This table collects calculated maximum lasting d-shell moment and maximum instantaneous d-shell moment for 10 crystals that contain vanadium, obtained with PBEsol+DMFT in w2dynamics. The crystal structures were relaxed beforehand with a different method, PBEsol. DMFT describes the paramagnet at 600 K. The mean atomic mass is not a calculated result but follows from the formula.

<table>
<tr><th>crystal</th><th>structure</th><th>max. lasting moment of a d shell (μB)</th><th>max. instantaneous moment of a d shell (μB)</th><th>mean atomic mass (u)</th></tr>
<tr><td>VO2</td><td>rutile</td><td>0.61</td><td>1.57</td><td>27.65</td></tr>
<tr><td>VCu3S4</td><td>P-43m</td><td>0.00</td><td>1.73</td><td>46.23</td></tr>
<tr><td>VZn3</td><td>Fmmm</td><td>2.70</td><td>3.17</td><td>61.77</td></tr>
<tr><td>V2SiGe</td><td>Pmc2_1</td><td>0.61</td><td>1.97</td><td>50.65</td></tr>
<tr><td>V2ZnO6</td><td>C2</td><td>0.06</td><td>1.47</td><td>29.25</td></tr>
<tr><td>VZnO3</td><td>Cmcm</td><td>1.01</td><td>1.59</td><td>32.86</td></tr>
<tr><td>V2Zn3Al3</td><td>C222</td><td>1.16</td><td>2.26</td><td>47.37</td></tr>
<tr><td>VSiO2</td><td>R-3m</td><td>0.69</td><td>1.84</td><td>27.76</td></tr>
<tr><td>CsVSb</td><td>P4/nmm</td><td>1.30</td><td>2.29</td><td>101.87</td></tr>
<tr><td>VAg2</td><td>Immm</td><td>2.66</td><td>3.08</td><td>88.89</td></tr>
</table>

Crystals with a larger maximum lasting d-shell moment mostly have a larger maximum instantaneous d-shell moment as well, though not without exception. VZnO3 has a larger maximum lasting d-shell moment than V2SiGe (1.01 μB against 0.61 μB), yet its maximum instantaneous d-shell moment is smaller: 1.59 μB against 1.97 μB. The 4 crystals that contain oxygen have a mean maximum lasting d-shell moment of 0.59 μB, the others a mean of 1.41 μB.